In the table that follows, each of 10 crystals of space group P-62m is listed with its mean nearest-neighbour distance and density, as calculated in UPET with PET-OMat-S.

```
crystal   mean nearest-neighbour distance (Å)  density (g/cm³)
LaAlNi                                  2.774             6.13
Zr3P2S3                                 2.585             4.47
Cu2PdRh3                                2.666            10.93
Li6CoBi2                                2.796             4.90
CoRhAs                                  2.416             9.39
TiNiSi                                  2.425             5.66
ScAgGe                                  2.727             6.67
Mn2P                                    2.321             6.74
Co2P                                    2.199             7.68
ThInNi                                  2.865            10.35
```

The density ranges from 4.47 g/cm³ for Zr3P2S3 up to 10.93 g/cm³ for Cu2PdRh3. No clear connection between the mean nearest-neighbour distance and the density can be read from these values. Compare CoRhAs and TiNiSi. Their mean nearest-neighbour distance is almost equal (2.416 Å and 2.425 Å), while the density is 9.39 g/cm³ for the first and 5.66 g/cm³ for the second.